## Minimum direct gaps across crystals that contain titanium

Take 10 crystals that contain titanium. Their minimum direct gaps were worked out with PBE in CP2K, and that is what the table shows. The geometries used here come from an earlier relaxation with PBEsol. The mean atomic mass is just the formula worked out, not something the calculations produce.

```
crystal	structure	mean atomic mass (u)	minimum direct gap (eV)
TiGeO4	P2_1	30.75	3.99
Ca6TiO8	Fm-3m	27.76	3.50
ZrTi3O8	Pm	30.23	3.16
ZrHf2TiO8	Amm2	52.01	2.86
TiO2	Pbcn	26.62	2.66
BaSrZrTiO6	I-4	46.00	2.49
BaCaTi2O6	R3m	36.91	2.34
SrTi2PbO6	P4mm	48.65	2.02
ZrTiGe2O6	Fm-3m	38.03	1.72
TiSi3C4	P3m1	22.52	1.10
```

Of all the crystals here, the minimum direct gap is largest for TiGeO4 (3.99 eV) and smallest for TiSi3C4 (1.10 eV). As far as this table goes, the minimum direct gap and the mean atomic mass have no clear connection.